Calculated gap between filled and empty levels, distance to the site's neighbours and change in volume per atom for silver-doped crystals

Calculated gap between filled and empty levels, distance to the site's neighbours and change in volume per atom are given for 10 silver-doped crystals. The calculations were done with PBEsol in the unnamed code.

```
crystal	crystal structure	defect	gap between filled and empty levels (eV)	mean distance to neighbours (Å)	change in volume (%)
CuBC4N4	P-43m	Ag-doped, cell of 40 atoms	3.3	2.17	4.2
CaZnO2	P3m1	Ag-doped, cell of 48 atoms	0.0	2.22	-0.5
MgTi2O5	Cmcm	Ag-doped, cell of 48 atoms	0.4	2.23	1.5
KNaLi6Pb2O8	P1	Ag-doped, cell of 36 atoms	1.0	2.27	2.8
NaLiAl2O4	C2/m	Ag-doped, cell of 32 atoms	3.2	2.33	2.5
BeCdGe2P4	I-4	Ag-doped, cell of 40 atoms	0.0	2.40	-0.7
Zn2GaCuS4	I-42m	Ag-doped, cell of 32 atoms	0.0	2.44	0.9
Mg2InCuS4	I-42m	Ag-doped, cell of 32 atoms	1.2	2.49	1.7
Cd2Si2As3P	C2	Ag-doped, cell of 32 atoms	0.0	2.53	-0.7
Mg7ZnS8	Cmmm	Ag-doped, cell of 48 atoms	0.0	2.62	0.2
```

The gap between filled and empty levels and the change in volume per atom tend to rise together. A larger gap between filled and empty levels is mostly found with a larger change in volume per atom. Ag-doped NaLiAl2O4 is an exception. Its gap between filled and empty levels is larger than that of Ag-doped KNaLi6Pb2O8 (3.2 eV against 1.0 eV). Yet its change in volume per atom, 2.5 %, is smaller than that of Ag-doped KNaLi6Pb2O8, 2.8 %. Of these crystals, 3 contain zinc. Their mean gap between filled and empty levels is 0.0 eV. For the others, it is 1.3 eV.